### Results for crystals that contain lead, minimum optical phonon frequency and mean nearest-neighbour distance

Below, the minimum optical phonon frequency and mean nearest-neighbour distance of 6 crystals that contain lead are shown. These values were obtained from SevenNet-l3i5 calculations in SevenNet.

```
crystal      structure  min. optical phonon at Γ (cm⁻¹)  mean nearest-neighbour distance (Å)
ScNbPb2O6         Pmm2                            -76.5                                2.059
LaTaPb2O6         Amm2                             10.4                                2.090
ZrHfPb2O6         I4mm                            -50.5                                2.149
NbInPb2O6       P4/mmm                           -240.2                                2.186
CaSn2PbO6        Fm-3m                           -215.4                                2.218
Ba3ZrSnPbO9       Amm2                             67.3                                2.275
```

For these crystals, the mean nearest-neighbour distance cannot be told from the minimum optical phonon frequency. No clear relation is found. Of all entries, the mean nearest-neighbour distance of Ba3ZrSnPbO9 is largest (2.275 Å). That of ScNbPb2O6 is smallest (2.059 Å).

Negative values in the table stand for imaginary frequencies. Where such a value appears, the structure is not stable in the form given.